Gathered in the table are 11 point defects in crystals that contain phosphorus, together with their distance to the site's neighbours and change in volume per atom as calculated with VASP 6.6.1 using PBEsol.

| crystal | crystal structure | defect | mean distance to neighbours (Å) | change in volume (%) |
|---|---|---|---|---|
| In2AsP | P-4m2 | 12.5% Cd | 2.5642 | -0.6 |
| AlInAsP | P3m1 | Zn-doped, cell of 36 atoms | 2.4418 | -0.4 |
| AlIn5P6 | P-4m2 | Zn-doped, cell of 48 atoms | 2.3892 | -0.2 |
| Al2BP3 | P3m1 | 8.33% Se | 2.4554 | 0.5 |
| AlGa2In3P6 | P3m1 | 5.56% Ge | 2.5562 | 0.5 |
| Nb4AsP3 | C2 | 16.7% Si | 2.5881 | 0.8 |
| ZnGeP2 | I-42d | As-doped, cell of 32 atoms | 2.4162 | 0.8 |
| Ti2P | P-62m | Se-doped, cell of 27 atoms | 2.6475 | 0.8 |
| Nb2PN | P6_3/mmc | 25% Se | 2.7431 | 2.3 |
| Ga3SbAsP | P3m1 | 8.33% Sn | 2.6898 | 3.0 |
| GaTlAsP | R3m | 25% Pb | 2.7040 | 5.9 |

Taken together, the entries show the distance to the site's neighbours growing with the change in volume per atom in most cases, so that a larger change in volume per atom mostly goes with a larger distance to the site's neighbours. A counterexample is provided by As-doped ZnGeP2, whose change in volume per atom is larger than that of In2AsP with 12.5% Cd (0.8 % against -0.6 %) while its distance to the site's neighbours is smaller (2.4162 Å against 2.5642 Å). Of the crystals in the table, GaTlAsP with 25% Pb has the largest change in volume per atom, at 5.9 %, while In2AsP with 12.5% Cd has the smallest, at -0.6 %.